### Computed band gap and maximum atomic spin moment for crystals of space group P4_2/mnm

This table gathers band gap and maximum atomic spin moment for 7 crystals of space group P4_2/mnm. All of them came from HSE06 calculations run in VASP 6.6.1. The calculations started from structures that had already been relaxed with r2SCAN.

```
crystal	band gap (eV)	max. spin moment of an atom (μB)
Tl3Fe	0.000	3.2
CoF2	5.018	2.8
Ta2CoO6	3.826	2.7
CrO2	0.000	2.3
NiF2	5.992	1.8
Ta2NiO6	4.187	1.7
Ta2CuO6	2.910	0.8
```

At one end of the range was Tl3Fe, with a maximum atomic spin moment of 3.2 μB. At the other was Ta2CuO6, with 0.8 μB. There was no obvious pattern connecting the band gap to the maximum atomic spin moment in this set.